### Calculated formation energy, density and volume per atom for crystals that contain cadmium

The table below lists the formation energy, density and volume per atom of 7 crystals that contain cadmium, calculated with WC in Quantum ESPRESSO 7.5.

| crystal | structure | formation energy (eV/atom) | density (g/cm³) | volume per atom (Å³) |
|---|---|---|---|---|
| CdSiAs2 | I-42d | -0.09 | 5.05 | 23.865 |
| MgCdHgS3 | P3m1 | -0.73 | 4.95 | 24.216 |
| Cd2SiGeAs4 | I-4 | -0.07 | 5.30 | 24.490 |
| Mg2CdSb2 | P-3m1 | -0.20 | 5.11 | 26.303 |
| HgCdSe2 | P3m1 | -0.36 | 6.81 | 28.698 |
| Cd2TeSe | R3m | -0.44 | 5.72 | 31.286 |
| Cd2TeSe | P3m1 | -0.44 | 5.72 | 31.308 |

In most cases, the crystals with the larger volume per atom also showed the higher density. The trend did not hold for Cd2TeSe (P3m1) compared with HgCdSe2. Although Cd2TeSe (P3m1) had the larger volume per atom (31.308 Å³ versus 28.698 Å³), its density (5.72 g/cm³) was lower than that of HgCdSe2 (6.81 g/cm³).

The densities in this record followed from one relation: mean atomic mass in u, divided by volume per atom in Å³, times 1.6605, gives g/cm³. The mean volume per atom was 30.431 Å³ among the 3 crystals that contain selenium and 24.718 Å³ among the rest.